Elemental crystals: calculated elastic constant C12, Poisson's ratio, elastic constant C11 and mean nearest-neighbour distance

Listed below are 7 elemental crystals together with their elastic constant C12, Poisson's ratio, elastic constant C11 and mean nearest-neighbour distance. These values were obtained from PBE+D3 calculations in CP2K 2026.2.

```
crystal       C12 (GPa)  Poisson's ratio  C11 (GPa)  mean nearest-neighbour distance (Å)
Se (P3_121)         6.3             0.20       23.8                                 2.45
Ge (diamond)       35.3             0.19      102.7                                 2.49
As (Pm-3m)         31.2             0.28      180.4                                 2.72
Te (P3_221)        11.7             0.22       52.2                                 2.94
Te (P3_121)        11.3             0.23       47.2                                 2.95
In (I4/mmm)        34.2             0.44       46.8                                 3.33
Sn (I4/mmm)        42.0             0.42       59.5                                 3.35
```

As a rule, though not without exceptions, the crystals with the higher Poisson's ratio are also those with the larger mean nearest-neighbour distance. This does not hold for Se and Ge. The Poisson's ratio is 0.20 for Se and 0.19 for Ge, whereas the mean nearest-neighbour distance is 2.45 Å for Se and 2.49 Å for Ge, so that the mean nearest-neighbour distance of Se is smaller.